For 9 crystals of space group P4/mmm, the table gives mean nearest-neighbour distances. The values come from r2SCAN calculations that I run in the unnamed code. The mean atomic mass is taken from the formula, not from the calculations.

| crystal | mean atomic mass (u) | mean nearest-neighbour distance (Å) |
|---|---|---|
| CoNi3Si8 | 38 | 2.302 |
| Al5Ni2PtRu2 | 65 | 2.525 |
| SnPbTeSe | 133 | 3.139 |
| CdHgO2 | 86 | 2.385 |
| Mg2AgPd | 66 | 2.770 |
| Al8Co3Ni4Rh | 46 | 2.473 |
| RuPb2 | 172 | 2.868 |
| MgZnSe2 | 62 | 2.698 |
| BaNaNb2O6 | 44 | 2.180 |

SnPbTeSe has the largest mean nearest-neighbour distance in the table, 3.139 Å, and BaNaNb2O6 the smallest, 2.180 Å. On the whole, the mean nearest-neighbour distance rises with the mean atomic mass: where the mean atomic mass is higher, the mean nearest-neighbour distance tends to be larger too. Compare CdHgO2 with MgZnSe2. The mean atomic mass is 86 u for CdHgO2 and 62 u for MgZnSe2. The mean nearest-neighbour distance is 2.385 Å and 2.698 Å. So CdHgO2 has the higher mean atomic mass and yet the smaller mean nearest-neighbour distance.